**Table of volume per atom and maximum atomic spin moment: crystals of space group I4/mmm**

Calculated values of volume per atom and maximum atomic spin moment follow for 16 crystals of space group I4/mmm. Method: PBEsol. Program: VASP.

| crystal | volume per atom (Å³) | max. spin moment of an atom (μB) |
|---|---|---|
| SmFe2Pb2 | 21.7 | 5.5 |
| Mg4MnO5 | 9.6 | 4.2 |
| FeO | 9.7 | 3.5 |
| FeCoNi4Pt6 | 12.9 | 3.0 |
| Nd2FeO4 | 12.8 | 2.7 |
| Sr3Mn2O7 | 11.9 | 2.6 |
| Fe2CoNi | 10.8 | 2.5 |
| SrFe2Bi2 | 23.3 | 2.5 |
| FeCo2 | 10.7 | 2.5 |
| Fe5Ni4 | 10.8 | 2.4 |
| Co6W | 11.1 | 1.6 |
| CrCd2O4 | 11.4 | 1.5 |
| Ca3Ru2O7 | 12.1 | 1.2 |
| CrNi3 | 10.5 | 1.2 |
| Ti3Co4 | 12.5 | 1.2 |
| Co2PtMo | 12.6 | 0.9 |

The volume per atom and the maximum atomic spin moment show no obvious connection here. The maximum atomic spin moment ranges from 0.9 μB for Co2PtMo to 5.5 μB for SmFe2Pb2. Among the crystals, the 8 that contain iron average 3.1 μB in maximum atomic spin moment. The others average 1.8 μB.